In this section I turn to 7 point defects in crystals that contain nickel. Their change in volume per atom and density of states near the Fermi level, as listed below, come from calculations with r2SCAN that I carried out in the unnamed code.

| crystal | crystal structure | defect | change in volume (%) | DOS within 0.4 eV of the Fermi level (states/eV per atom) |
|---|---|---|---|---|
| NiPdGe2 | P2_1/m | 25% Ga | -0.8 | 0.282 |
| Ni3Si | Cu3Au type | Bi-doped, cell of 32 atoms | 3.8 | 0.579 |
| AlNi | CsCl type | Cd-doped, cell of 32 atoms | 3.1 | 0.393 |
| NiSi2 | fluorite | Co-doped, cell of 48 atoms | -0.8 | 0.265 |
| Ni | fcc | Hf-doped, cell of 27 atoms | 3.1 | 1.139 |
| In3Ni2 | P-3m1 | Cu-doped, cell of 30 atoms | 0.5 | 0.317 |
| ZnBe6Ni | R-3m | Fe-doped, cell of 32 atoms | 1.6 | 0.225 |

There is a tendency, though not a strict one, for the density of states near the Fermi level to increase with the change in volume per atom. A counterexample: Fe-doped ZnBe6Ni (change in volume per atom 1.6 %, density of states near the Fermi level 0.225 states/eV per atom) and NiPdGe2 with 25% Ga (change in volume per atom -0.8 %, density of states near the Fermi level 0.282 states/eV per atom). The change in volume per atom of Fe-doped ZnBe6Ni is larger, yet its density of states near the Fermi level is lower. The highest density of states near the Fermi level in the table belongs to Hf-doped Ni and the lowest to Fe-doped ZnBe6Ni.